Using SevenNet at the SevenNet-l3i5 level, we have calculated the density, lattice parameter c and minimum optical phonon frequency of 13 crystals of space group R-3c that contain oxygen, and the table below sets them side by side.

| crystal | density (g/cm³) | c (Å) | min. optical phonon at Γ (cm⁻¹) |
|---|---|---|---|
| ScAlO3 | 4.11 | 12.56 | -207.5 |
| ZrPb4O6 | 8.98 | 12.24 | -129.7 |
| Ca4ZrO6 | 3.69 | 11.56 | 84.4 |
| In2O3 | 6.95 | 14.79 | 117.0 |
| LuAsO3 | 7.25 | 14.87 | -240.5 |
| Ga2O3 | 6.18 | 13.62 | 137.8 |
| ScInO3 | 5.41 | 14.23 | -160.5 |
| LiNbO3 | 4.40 | 13.90 | -201.8 |
| AlInO3 | 6.14 | 12.99 | -151.1 |
| KBiO3 | 6.34 | 14.65 | 42.8 |
| TiBiO3 | 8.19 | 13.37 | -103.2 |
| Al2O3 | 3.87 | 13.12 | 285.9 |
| LiBiO3 | 6.97 | 14.48 | -151.7 |

The minimum optical phonon frequency is highest for Al2O3, where it reaches 285.9 cm⁻¹, and lowest for LuAsO3, where it comes to -240.5 cm⁻¹. Within this set of crystals, the minimum optical phonon frequency and the lattice parameter c vary without any clear connection between them. As we read down the table of phonon frequencies, we should keep in mind that a negative value denotes an imaginary frequency, and that this signals an unstable structure in the form considered.